Listed here are 8 crystals that contain cobalt with their density, mean nearest-neighbour distance and formation energy. The values come from calculations with PET-OMat-S, run in UPET. Mean atomic masses in the table come directly from the formulas, not from the calculations.

| crystal | density (g/cm³) | mean atomic mass (u) | mean nearest-neighbour distance (Å) | formation energy (eV/atom) |
|---|---|---|---|---|
| TiCoPtMo (F-43m) | 11.6 | 99 | 2.64 | -0.25 |
| CoRu3Mo3 (R3m) | 10.8 | 93 | 2.69 | 0.17 |
| CoRu3 (Cu3Au type) | 11.6 | 91 | 2.64 | 0.17 |
| CoPd3Ge2 (Amm2) | 9.6 | 87 | 2.52 | -0.13 |
| MnCoNi5Pd (Pmm2) | 9.2 | 64 | 2.51 | -0.02 |
| Fe3Co10Pd (P3m1) | 9.1 | 62 | 2.47 | 0.06 |
| AlCo2Si2 (P-3m1) | 5.4 | 40 | 2.30 | -0.53 |
| Co3NiSi8 (Cmmm) | 5.0 | 38 | 2.31 | -0.44 |

- The mean atomic mass and the mean nearest-neighbour distance mostly rise together in this table.
- Compared with CoRu3Mo3, TiCoPtMo has a higher mean atomic mass, 99 u against 93 u. Even so, its mean nearest-neighbour distance of 2.64 Å is smaller than that of CoRu3Mo3, 2.69 Å.
- CoRu3Mo3 shows the largest mean nearest-neighbour distance in the table (2.69 Å), while AlCo2Si2 shows the smallest (2.30 Å).